**Computed band gaps for crystals that contain oxygen**

For 11 crystals that contain oxygen, the band gaps were calculated with PBEsol+D3 in GPAW 26.7.0. The results are given in the following table. The crystal structures used here had previously been relaxed with PBEsol. It should be kept in mind that the mean atomic mass follows from the composition and was not calculated.

| crystal | structure | band gap (eV) | mean atomic mass (u) |
|---|---|---|---|
| InCuO | Cmme | 0.000 | 64.79 |
| AlGaIn2O6 | R3 | 2.134 | 42.23 |
| MgGa4CdO8 | F-43m | 2.288 | 38.83 |
| CsCuH2O2 | C2 | 2.359 | 38.41 |
| Ga2O3 | R-3c | 2.706 | 37.49 |
| CdCO3 | R-3c | 2.756 | 34.48 |
| ZnAl2O4 | spinel | 3.925 | 26.19 |
| Mg3ZnO4 | Cmmm | 3.342 | 25.29 |
| Si2GeO6 | C222 | 4.617 | 24.98 |
| KCuH2O2 | C2 | 2.319 | 22.78 |
| CO2 | P4_12_12 | 6.659 | 14.67 |

The band gap ranges from 0.000 eV for InCuO to 6.659 eV for CO2. The data indicate that mean atomic mass and band gap tend to move in opposite directions. A higher mean atomic mass is mostly accompanied by a smaller band gap.

One exception is CdCO3, compared with KCuH2O2. Although the mean atomic mass of CdCO3 is higher (34.48 u against 22.78 u), its band gap (2.756 eV) is larger than that of KCuH2O2 (2.319 eV). A mean band gap of 1.559 eV is obtained for the 3 crystals that contain copper, against 3.553 eV for all others.